### Computed mean nearest-neighbour distance, formation energy and density across crystals of space group Pm that contain arsenic

None of the values below were measured. The mean nearest-neighbour distance, formation energy and density of these 14 crystals of space group Pm that contain arsenic were calculated with PET-OMat-S in UPET 0.3.1.

| crystal | mean nearest-neighbour distance (Å) | formation energy (eV/atom) | density (g/cm³) |
|---|---|---|---|
| AlBSbAs | 2.2770 | 0.185 | 4.58 |
| NiCu3Sb3As5 | 2.4849 | 0.009 | 6.96 |
| Ga10As4PN5 | 2.1343 | -0.125 | 5.36 |
| Al3As3N8 | 1.8279 | -0.156 | 4.10 |
| Al2GaSb2As | 2.5816 | -0.217 | 4.39 |
| Al2In3AsP2N2 | 2.2116 | -0.220 | 4.67 |
| Ga3In3SbAs5 | 2.5722 | -0.227 | 5.24 |
| GaIn5As6 | 2.6164 | -0.240 | 5.28 |
| Al4Ga2Sb3AsP2 | 2.5026 | -0.262 | 4.03 |
| AlIn7AsP7 | 2.5303 | -0.267 | 4.48 |
| YCo2Au2As2 | 2.5015 | -0.317 | 10.34 |
| LaYCo4Au4As4 | 2.5382 | -0.327 | 10.46 |
| Al2In2As3P | 2.4899 | -0.362 | 4.39 |
| Ga3AlAs4 | 2.4846 | -0.364 | 4.69 |

As for density and mean nearest-neighbour distance, the table gives no sign that one tracks the other. Looking at density alone, LaYCo4Au4As4 leads with 10.46 g/cm³, and Al4Ga2Sb3AsP2 trails with 4.03 g/cm³.